This entry collects the minimum direct gap and ionisation energy of 19 single layers. All values come from MS2 calculations run in GPAW 26.7.0.

| crystal | minimum direct gap (eV) | ionisation energy (eV) |
|---|---|---|
| HfTeS | 0.8 | 4.7 |
| PtTe2 | 1.2 | 4.8 |
| ZrTeSe | 0.7 | 4.9 |
| WMoTe4 | 1.2 | 4.9 |
| MoTe2 | 1.2 | 5.0 |
| GaGeTe | 1.4 | 5.2 |
| AlN | 4.0 | 5.4 |
| GaN | 2.5 | 5.5 |
| Sc2Te2Se | 1.5 | 5.6 |
| SnO | 3.4 | 5.8 |
| PtSe2 | 1.8 | 5.8 |
| BN | 5.2 | 5.9 |
| GeI2 | 2.7 | 6.0 |
| WMoS4 | 1.8 | 6.0 |
| GaSe | 2.6 | 6.0 |
| CdI2 | 3.0 | 6.6 |
| PtS2 | 2.2 | 6.6 |
| MgI2 | 4.7 | 6.7 |
| SnS2 | 2.3 | 7.1 |

The highest ionisation energy in the set belongs to SnS2 (7.1 eV), and the lowest belongs to HfTeS (4.7 eV). As a rule, though with exceptions, a crystal whose ionisation energy is higher also has a larger minimum direct gap. Among the crystals that break the pattern are WMoS4 and AlN, where a higher ionisation energy for WMoS4 (6.0 eV against 5.4 eV) goes with a smaller minimum direct gap (1.8 eV against 4.0 eV). Separating out the 7 crystals that contain tellurium gives a mean ionisation energy of 5.0 eV for that group and 6.1 eV for the remainder.